**Crystals that contain gallium: volume per atom and density**

Collected below are 13 crystals that contain gallium and their volume per atom and density, each value the result of a PBEsol calculation in VASP 6.6.1.

\begin{tabular}{lrr}
\hline
crystal & volume per atom (Å³) & density (g/cm³) \\
\hline
AlGaIr2 (P4/mmm) & 13.59 & 14.699 \\
Ga4NiCu4Ir (P4mm) & 12.82 & 10.152 \\
Mn3Ga2Co3 (P-4m2) & 11.61 & 8.604 \\
Mn6GaInC2 (R-3m) & 11.08 & 8.066 \\
MnGa (CsCl type) & 13.25 & 7.811 \\
GaAgSO (P3m1) & 16.26 & 5.761 \\
AlGa2SbN4 (P3m1) & 12.54 & 5.700 \\
GaIn7Sb2As6 (Pm) & 29.02 & 5.603 \\
GaIn3SbAs3 (Pm) & 28.37 & 5.566 \\
Al3GaIn3Sb7 (R3m) & 31.47 & 5.079 \\
Ga4As3P (Pm) & 21.98 & 5.050 \\
Al3GaSb2As2 (P3m1) & 26.01 & 4.342 \\
Ga2SbP3 (P3m1) & 22.61 & 4.335 \\
\hline
\end{tabular}

As a rule, the volume per atom falls as the density rises in this table. AlGaIr2 and Mn6GaInC2 go against this tendency. AlGaIr2 has the higher density (14.699 g/cm³ against 8.066 g/cm³), yet its volume per atom is larger than that of Mn6GaInC2: 13.59 Å³ compared with 11.08 Å³. Why would AlGaIr2 be denser than Mn6GaInC2 when its atoms take up more space? Its mean atomic mass is 120 u, against 54 u for Mn6GaInC2, and that accounts for the difference. Looking at volume per atom alone, Al3GaIn3Sb7 leads with 31.47 Å³, and Mn6GaInC2 trails with 11.08 Å³.